**Crystals of four elements: calculated effective electron mass, effective hole mass and minimum direct gap**

In what follows, 10 crystals of four elements are compared by their effective electron mass, effective hole mass and minimum direct gap, all calculated with PBE+D3(BJ) in SIESTA. Structural relaxation preceded these calculations and was done with PBE.

\begin{tabular}{lrrrr}
\hline
crystal & structure & electron mass (mₑ) & hole mass (mₑ) & minimum direct gap (eV) \\
\hline
La3AgSiS7 & P6\_3 & 1.0 & 1.2 & 2.1 \\
Mg3Zn2CdO6 & P3m1 & 0.3 & 0.9 & 0.6 \\
ZnCdSeS & P3m1 & 0.1 & 0.3 & 0.8 \\
Mg2Zn2TeSe3 & Fmm2 & 0.1 & 0.4 & 1.7 \\
Zn2GeSnN4 & Pc & 0.1 & 0.3 & 1.0 \\
Al2Ga3As4P & R3m & 0.1 & 0.1 & 0.8 \\
Cs2Au2Br5Cl & Fmm2 & 0.3 & 0.3 & 0.8 \\
MgAlInO4 & R3m & 0.3 & 2.7 & 2.6 \\
Cd7Te2Se2S3 & Imm2 & 0.1 & 0.2 & 0.4 \\
Mg2ZnCdO4 & R3m & 0.2 & 1.2 & 1.4 \\
\hline
\end{tabular}

As a rule, the effective hole mass tends to be larger where the minimum direct gap is larger. One exception is Zn2GeSnN4: its minimum direct gap is larger than that of Mg3Zn2CdO6 (1.0 eV against 0.6 eV), yet its effective hole mass, 0.3 mₑ, is smaller than that of Mg3Zn2CdO6, 0.9 mₑ. Of the crystals listed, MgAlInO4 has the largest effective hole mass, 2.7 mₑ, and Al2Ga3As4P the smallest, 0.1 mₑ.